**Calculated outward shift of the neighbours and density of states near the Fermi level of point defects in crystals that contain tin**

Using VASP 6.6.1 with PBEsol, the outward shift of the neighbours and density of states near the Fermi level were calculated for 10 point defects in crystals that contain tin, and the results are collected below.

| crystal | crystal structure | defect | mean outward shift of neighbours (Å) | DOS within 0.4 eV of the Fermi level (states/eV per atom) |
|---|---|---|---|---|
| Li7Sn2 | Cmmm | Sn-on-Li antisite (site 1 of 6), cell of 36 atoms | 0.1 | 0.24 |
| InCuSnO4 | Imma | In-on-Cu antisite, cell of 28 atoms | 0.1 | 0.19 |
| PtSnTe4 | P2/m | Te vacancy (next to 1 Pt and 2 Sn), cell of 23 atoms | 0.0 | 0.46 |
| Sc3SnC | Pm-3m | Sn vacancy, cell of 34 atoms | 0.0 | 0.62 |
| Zr3Sn | Pm-3n | Sn vacancy, cell of 31 atoms | 0.0 | 1.27 |
| Zr6AlSn | Pm-3 | Zr vacancy, cell of 31 atoms | 0.0 | 1.18 |
| SnSb | rock salt | Sn vacancy, cell of 31 atoms | 0.0 | 0.52 |
| ZnAg6Sn | Pmm2 | Ag-on-Sn antisite, cell of 32 atoms | 0.0 | 0.29 |
| Si3GeSnC3 | P3m1 | C-on-Si antisite (site 1 of 3), cell of 32 atoms | -0.1 | 0.13 |
| SiGe5Sn2 | R3m | Si vacancy, cell of 31 atoms | -0.3 | 0.20 |

Within this set, the density of states near the Fermi level shows no consistent dependence on the outward shift of the neighbours. In terms of density of states near the Fermi level, the Sn vacancy in Zr3Sn (1.27 states/eV per atom) and the C-on-Si antisite in Si3GeSnC3 (0.13 states/eV per atom) mark the two ends of the range.